Computed basal-plane product of resistivity and mean free path and mean nearest-neighbour distance across crystals of space group P6/mmm

Set: 9 crystals of space group P6/mmm. Quantities: basal-plane product of resistivity and mean free path and mean nearest-neighbour distance. Source: PBEsol calculations in the unnamed plane-wave code.

```
crystal,basal-plane product of resistivity and mean free path (×10⁻¹⁶ Ω m²),mean nearest-neighbour distance (Å)
KAu2,17.6,2.9297
Hf,12.7,2.9137
LaPd2,13.0,2.7920
CaPd5,11.2,2.7090
CaCu5,11.3,2.5394
NbP2,6.1,2.5164
TiCu2,10.4,2.4521
SrB2,10.5,2.2212
ZrC2,6.2,2.0252
```

The basal-plane product of resistivity and mean free path spans from 6.1 ×10⁻¹⁶ Ω m² for NbP2 to 17.6 ×10⁻¹⁶ Ω m² for KAu2. In most cases, where the basal-plane product of resistivity and mean free path is larger, the mean nearest-neighbour distance is larger. The trend fails for SrB2 against NbP2. Basal-plane product of resistivity and mean free path: 10.5 ×10⁻¹⁶ Ω m² and 6.1 ×10⁻¹⁶ Ω m². Mean nearest-neighbour distance: 2.2212 Å and 2.5164 Å. The mean nearest-neighbour distance of SrB2 is smaller despite the larger basal-plane product of resistivity and mean free path.